# Films with (11-20) faces that contain carbon: work function, density of states near the Fermi level, surface energy and mean nearest-neighbour distance

Below are the work function, density of states near the Fermi level, surface energy and mean nearest-neighbour distance of 7 films with (11-20) faces that contain carbon. All values come from calculations with PBE in VASP.

```
crystal         crystal structure    film  work function (eV)  DOS within 0.2 eV of the Fermi level (states/eV per atom)  surface energy (J/m²)  mean nearest-neighbour distance (Å)
Si2GeC(11-20)                P3m1   5.3 Å               5.106                                                      0.534                    1.0                                 1.99
TaC(11-20)                WC type  10.7 Å               4.066                                                      0.612                    2.5                                 2.19
TaAlSiC(11-20)                R3m   9.2 Å               4.080                                                      0.330                    1.8                                 2.17
Ti2CN(11-20)                 R-3m   9.1 Å               3.632                                                      0.471                    3.1                                 2.06
HfMoCN(11-20)                P3m1   7.5 Å               4.016                                                      0.566                    2.5                                 2.11
Zr4C3N(11-20)                R-3m   6.6 Å               3.030                                                      0.365                    3.0                                 2.16
WSiC2(11-20)               P6_3mc   7.8 Å               4.635                                                      0.297                    1.9                                 1.90
```

In general, a higher surface energy goes with a smaller work function in this table. With a surface energy of 3.1 J/m², Ti2CN(11-20) exceeds Zr4C3N(11-20) (3.0 J/m²) in this respect, yet the work function of Ti2CN(11-20), 3.632 eV, is larger than that of Zr4C3N(11-20), 3.030 eV.